To get a feel for how such data can be read, we start from a table of 12 crystals that contain aluminium. Their volume per atom, minimum optical phonon frequency and maximum zone-centre phonon frequency without LO shift were calculated with PET-MAD-S 1.6 in UPET.

```
crystal              volume per atom (Å³)  min. optical phonon at Γ (cm⁻¹)  max. phonon at Γ, no LO shift (cm⁻¹)
Sc2AlGaSb4 (P4/mmm)                  25.1                              -41                                   220
Al2Ga (CdI2 type)                    16.2                               73                                   269
Al2In (CdI2 type)                    19.2                               51                                   299
TiAlPt2 (P4/mmm)                     14.8                               74                                   332
Al2In2Bi3P (Pmm2)                    31.7                               34                                   371
AlGaSbP (Pmm2)                       24.5                               80                                   392
Sc3AlC (Pm-3m)                       18.2                              203                                   494
Al2In5N7 (R-3m)                      11.4                               61                                   642
Ta5AlC6 (Pmmm)                       10.9                               88                                   695
Sc2Al2InN5 (R-3m)                    10.3                              105                                   729
AlGa2PN2 (P3m1)                      13.6                               59                                   744
AlGaWO6 (P-42_1m)                    10.0                               71                                   869
```

If we sort the table by volume per atom, Al2In2Bi3P comes out on top with 31.7 Å³, and AlGaWO6 sits at the bottom with 10.0 Å³. In most cases, the crystal with the larger volume per atom of a pair is also the one whose maximum zone-centre phonon frequency without LO shift is lower, so one property tends to fall as the other rises. We should not expect the rule to hold for every pair. For Al2In2Bi3P and Al2Ga, the volume per atom values are 31.7 Å³ and 16.2 Å³, so Al2In2Bi3P has the larger one, but the maximum zone-centre phonon frequency without LO shift values are 371 cm⁻¹ and 269 cm⁻¹, and the maximum zone-centre phonon frequency without LO shift of Al2In2Bi3P is higher. We see the same kind of exception when we compare AlGaSbP with TiAlPt2. The volume per atom of AlGaSbP is larger, 24.5 Å³ rather than 14.8 Å³, but its maximum zone-centre phonon frequency without LO shift is higher, with 392 cm⁻¹ for AlGaSbP and 332 cm⁻¹ for TiAlPt2. Among the crystals listed, 3 contain phosphorus. Their volume per atom averages 23.3 Å³, compared with 15.1 Å³ for the others. In this table a negative phonon frequency should be read as an imaginary one. When a structure has an imaginary frequency, it is not stable in this form. It is worth remembering that such calculations say nothing about whether each of these crystals can be produced, and a few of them exist only on paper.